## Values of Poisson's ratio, lattice parameter b and lattice parameter c for crystals of space group P2/m that contain silicon

Each row holds one of 10 crystals of space group P2/m that contain silicon. The columns give Poisson's ratio, lattice parameter b and lattice parameter c. The values come from calculations with PET-OMat-S in UPET 0.3.1.

```
crystal      Poisson's ratio  b (Å)  c (Å)
Co2NiRuSi8              0.36   3.84   6.71
CoNi2RuSi8              0.38   3.84   6.76
CoNiIrRuSi8             0.39   3.88   6.87
CoNiRu2Si8              0.40   3.87   6.94
CoPtRu2Si8              0.39   3.95   6.97
NiPdIrRuSi8             0.40   3.87   7.32
NiPdRu2Si8              0.39   3.82   7.36
CoPdRu2Si8              0.38   3.80   7.37
CoNiMo2Si8              0.31   3.66   7.75
Ti2CoRuSi8              0.29   3.64   8.17
```

Crystals with a larger lattice parameter b mostly have a higher Poisson's ratio as well. The rule has exceptions. The tendency fails for CoPtRu2Si8 and CoNiRu2Si8. The lattice parameter b is 3.95 Å for CoPtRu2Si8 and 3.87 Å for CoNiRu2Si8. The Poisson's ratio is 0.39 for CoPtRu2Si8 and 0.40 for CoNiRu2Si8, so that of CoPtRu2Si8 is lower. The series CoNiRu2Si8 0.40, CoPdRu2Si8 0.38, CoPtRu2Si8 0.39 differs in one element only, taken from one group. The Poisson's ratio shows no steady trend along it.